Crystals of three elements: elastic constant C44, maximum zone-centre phonon frequency without LO shift, transverse speed of sound and Poisson's ratio

The table lists elastic constant C44, maximum zone-centre phonon frequency without LO shift, transverse speed of sound and Poisson's ratio for 13 crystals of three elements. I calculated all values with PBEsol in the unnamed code.

```json
[
  {"crystal": "SrIn2Ag (P4/mmm)", "C44 (GPa)": 29.1, "max. phonon at Γ, no LO shift (cm⁻¹)": 136, "transverse speed of sound (km/s)": 1.665, "Poisson's ratio": 0.314},
  {"crystal": "AlIn4P5 (R3m)", "C44 (GPa)": 30.0, "max. phonon at Γ, no LO shift (cm⁻¹)": 431, "transverse speed of sound (km/s)": 2.800, "Poisson's ratio": 0.290},
  {"crystal": "MgZnO2 (R3m)", "C44 (GPa)": 36.0, "max. phonon at Γ, no LO shift (cm⁻¹)": 539, "transverse speed of sound (km/s)": 3.152, "Poisson's ratio": 0.354},
  {"crystal": "VGa3O7 (R3m)", "C44 (GPa)": 58.0, "max. phonon at Γ, no LO shift (cm⁻¹)": 995, "transverse speed of sound (km/s)": 3.333, "Poisson's ratio": 0.336},
  {"crystal": "InCuPd2 (I4/mmm)", "C44 (GPa)": 80.2, "max. phonon at Γ, no LO shift (cm⁻¹)": 208, "transverse speed of sound (km/s)": 2.213, "Poisson's ratio": 0.353},
  {"crystal": "HfTiSi (P6_3/mmc)", "C44 (GPa)": 86.7, "max. phonon at Γ, no LO shift (cm⁻¹)": 349, "transverse speed of sound (km/s)": 3.128, "Poisson's ratio": 0.259},
  {"crystal": "HfMo3N4 (P-6m2)", "C44 (GPa)": 103.0, "max. phonon at Γ, no LO shift (cm⁻¹)": 637, "transverse speed of sound (km/s)": 3.582, "Poisson's ratio": 0.322},
  {"crystal": "Ta2AlRu3 (P4/mmm)", "C44 (GPa)": 106.3, "max. phonon at Γ, no LO shift (cm⁻¹)": 348, "transverse speed of sound (km/s)": 2.624, "Poisson's ratio": 0.343},
  {"crystal": "Sc4GaN5 (R-3m)", "C44 (GPa)": 116.0, "max. phonon at Γ, no LO shift (cm⁻¹)": 661, "transverse speed of sound (km/s)": 5.214, "Poisson's ratio": 0.243},
  {"crystal": "TaMoN2 (P-6)", "C44 (GPa)": 135.0, "max. phonon at Γ, no LO shift (cm⁻¹)": 689, "transverse speed of sound (km/s)": 3.303, "Poisson's ratio": 0.327},
  {"crystal": "TaCo2Cu (P4/mmm)", "C44 (GPa)": 154.2, "max. phonon at Γ, no LO shift (cm⁻¹)": 268, "transverse speed of sound (km/s)": 3.066, "Poisson's ratio": 0.292},
  {"crystal": "YNbN2 (P6_3/mmc)", "C44 (GPa)": 177.5, "max. phonon at Γ, no LO shift (cm⁻¹)": 664, "transverse speed of sound (km/s)": 4.815, "Poisson's ratio": 0.226},
  {"crystal": "Mo2SiC (P-6m2)", "C44 (GPa)": 211.6, "max. phonon at Γ, no LO shift (cm⁻¹)": 609, "transverse speed of sound (km/s)": 4.527, "Poisson's ratio": 0.255}
]
```

A higher transverse speed of sound tends to go with a higher maximum zone-centre phonon frequency without LO shift, though not in every case. Sc4GaN5 and VGa3O7 go against this. Sc4GaN5 has the higher transverse speed of sound (5.214 km/s against 3.333 km/s), yet its maximum zone-centre phonon frequency without LO shift is lower: 661 cm⁻¹ against 995 cm⁻¹.

I also find Mo2SiC and TaMoN2 out of line. With 4.527 km/s for Mo2SiC and 3.303 km/s for TaMoN2, Mo2SiC has the higher transverse speed of sound. Its maximum zone-centre phonon frequency without LO shift, 609 cm⁻¹, is still lower than that of TaMoN2, 689 cm⁻¹. I split the table: 3 crystals contain indium, with a mean maximum zone-centre phonon frequency without LO shift of 258 cm⁻¹. The rest have a mean of 576 cm⁻¹.